### Computed ionisation energy, electron affinity and band gap across films with (0001) faces

Here you will find 6 films with (0001) faces together with their ionisation energy, electron affinity and band gap. Every value comes from an HSE06 calculation run in VASP. Before these calculations, the crystal structures had been relaxed with r2SCAN.

| crystal | crystal structure | film | ionisation energy (eV) | electron affinity (eV) | band gap (eV) |
|---|---|---|---|---|---|
| SnO2(0001) | P3_221 | 6.3 Å | 8.9 | 5.988 | 2.92 |
| Te(0001) | P3_121 | 6.0 Å | 6.0 | 5.481 | 0.54 |
| Sn3N4(0001) | P6_3/m | 6.9 Å | 5.8 | 4.939 | 0.87 |
| CrSi2(0001) | P6_422 | 10.5 Å | 4.2 | 3.775 | 0.46 |
| Sc2O3(0001) | R-3c | 7.2 Å | 9.4 | 2.805 | 6.64 |
| GaP(0001) | R-3m | 6.4 Å | 5.2 | 2.598 | 2.65 |

Looking at band gap and ionisation energy side by side, most crystals with a larger band gap also show a higher ionisation energy. The trend does not hold for GaP(0001) and Te(0001). GaP(0001) has a larger band gap than Te(0001) (2.65 eV and 0.54 eV). Its ionisation energy of 5.2 eV is still lower than the 6.0 eV of Te(0001). The band gap spans from 0.46 eV for CrSi2(0001) up to 6.64 eV for Sc2O3(0001).